## Calculated volume per atom, net spin moment per atom and degree of spin polarisation near the Fermi level for a set of crystals that contain gold

The following table reports calculated values of the volume per atom, net spin moment per atom and degree of spin polarisation near the Fermi level for 7 crystals that contain gold, obtained at the LDA level in VASP 6.6.1.

| crystal | structure | volume per atom (Å³) | net moment per atom (μB) | degree of spin polarisation (%) |
|---|---|---|---|---|
| InCoCuAu | F-43m | 14.07 | 0.10 | 18 |
| Mn2CoAuO4 | Pmmm | 10.18 | 1.13 | 28 |
| NiAu2Pt | P-6m2 | 14.74 | 0.06 | 42 |
| La2CoAuSb4 | P-4m2 | 24.01 | 0.20 | 42 |
| TiMn2AuO4 | Pmmm | 11.15 | 1.16 | 63 |
| Ni3Au | Cu3Au type | 11.73 | 0.38 | 74 |
| LiCdCo4Au2 | Pmmm | 13.16 | 0.75 | 74 |

The largest volume per atom in the set belongs to La2CoAuSb4 (24.01 Å³), and the smallest to Mn2CoAuO4 (10.18 Å³). In most of these crystals a larger volume per atom is matched by a smaller net spin moment per atom, although this holds as a tendency rather than a rule. A counterexample is provided by La2CoAuSb4, whose volume per atom is larger than that of InCoCuAu (24.01 Å³ against 14.07 Å³) while its net spin moment per atom is larger (0.20 μB against 0.10 μB).